The table below lists the maximum gap near the Fermi level and maximum atomic spin moment of 7 point defects in crystals that contain oxygen, all calculated with LDA in SIESTA 5.4.2. The crystal structures had been relaxed beforehand with PBE.

| crystal | crystal structure | defect | max. gap near the Fermi level (eV) | max. spin moment of an atom (μB) |
|---|---|---|---|---|
| SiO2 | I-4 | B-doped, cell of 36 atoms | 5.68 | 0.2 |
| Al2O3 | R-3c | Zr-doped, cell of 40 atoms | 5.32 | 0.6 |
| NaYC2O6 | C2 | B-doped, cell of 30 atoms | 4.32 | 0.4 |
| Mg2TiO4 | spinel | Ti vacancy, cell of 27 atoms | 2.51 | 0.8 |
| MgZnO2 | P3m1 | Zn vacancy, cell of 35 atoms | 1.97 | 0.3 |
| ScIn3O6 | R3 | In vacancy (site 1 of 3), cell of 29 atoms | 1.73 | 0.5 |
| Mg2Zn3O5 | R3m | Mg vacancy (site 2 of 2), cell of 29 atoms | 1.54 | 0.4 |

The maximum atomic spin moment is largest for the Ti vacancy in Mg2TiO4 (0.8 μB) and smallest for B-doped SiO2 (0.2 μB). Sorting the crystals by maximum gap near the Fermi level gives no clear ordering of the maximum atomic spin moment.